This table brings together 14 crystals that contain aluminium and reports their band gaps, which we compute with AM05 in ABINIT. The structures we use had previously been relaxed with a different method, PBEsol. The mean atomic mass in the table follows from the formula and not from the calculations.

```
crystal	mean atomic mass (u)	band gap (eV)
AlRh (WC type)	64.95	0.000
CaAl2 (cubic Laves)	31.35	0.000
LaAl2 (cubic Laves)	64.29	0.000
Al5Sn2 (I4/mmm)	53.19	0.000
YAl2 (cubic Laves)	47.62	0.000
Li2AlPd (F-43m)	36.82	0.000
AlGaInAs3 (P3m1)	72.72	0.206
AlIn2Cu3O6 (C2/m)	45.27	0.673
Y3AlN4 (P3m1)	43.72	1.618
YAlO3 (I4/mcm)	32.78	3.667
ScAlMgO4 (R3m)	22.89	4.368
YAlO3 (Imma)	32.78	4.395
Al2O3 (I4/mmm)	20.39	4.453
Al3GaO6 (R3)	24.67	4.832
```

A higher mean atomic mass usually goes with a smaller band gap, although the trend is not strict. Compare AlIn2Cu3O6 with CaAl2: the mean atomic mass of AlIn2Cu3O6, 45.27 u, exceeds that of CaAl2, 31.35 u, yet the band gap of AlIn2Cu3O6, 0.673 eV, is larger than the 0.000 eV of CaAl2. Another pair runs against the tendency. Although AlGaInAs3 shows the higher mean atomic mass (72.72 u, compared with 47.62 u for YAl2), its band gap of 0.206 eV is larger than that of YAl2 (0.000 eV).